Listed here are 10 crystals of space group I4/m together with their effective hole mass, mean nearest-neighbour distance and minimum direct gap, as calculated in Quantum ESPRESSO 7.5 at the PBEsol level. No calculation is needed for the mean atomic mass, which is determined by the formula.

```
crystal	hole mass (mₑ)	mean atomic mass (u)	mean nearest-neighbour distance (Å)	minimum direct gap (eV)
Ga2Te5	0.28	111.06	2.7045	0.7
B2Te5	0.30	94.23	2.3873	0.9
Sc4GaN5	0.39	31.96	2.2007	1.3
Sc4InN5	0.44	36.47	2.1881	1.4
ZrTiPb2O6	0.66	64.95	2.1097	2.2
Sr2HfTiO6	2.02	49.76	2.0957	2.8
SrTiO3	2.22	36.70	1.9343	3.0
La2ScAlO6	0.96	44.58	2.0318	3.5
Sr2ZrHfO6	2.30	54.09	2.1754	4.0
CsScTl2F6	1.44	70.06	2.2462	4.2
```

Where the mean nearest-neighbour distance is larger, the effective hole mass is usually smaller, although the relation is not strict. Sr2ZrHfO6 and La2ScAlO6 run against this trend. The mean nearest-neighbour distance of Sr2ZrHfO6 is larger (2.1754 Å versus 2.0318 Å), while its effective hole mass is larger (2.30 mₑ versus 0.96 mₑ). CsScTl2F6 and Sc4InN5 also run against the trend: CsScTl2F6 has the larger mean nearest-neighbour distance (2.2462 Å against 2.1881 Å), yet its effective hole mass of 1.44 mₑ is larger than that of Sc4InN5 (0.44 mₑ).

It should be borne in mind that such calculations do not establish whether all of these crystals can be made. Some are only on paper.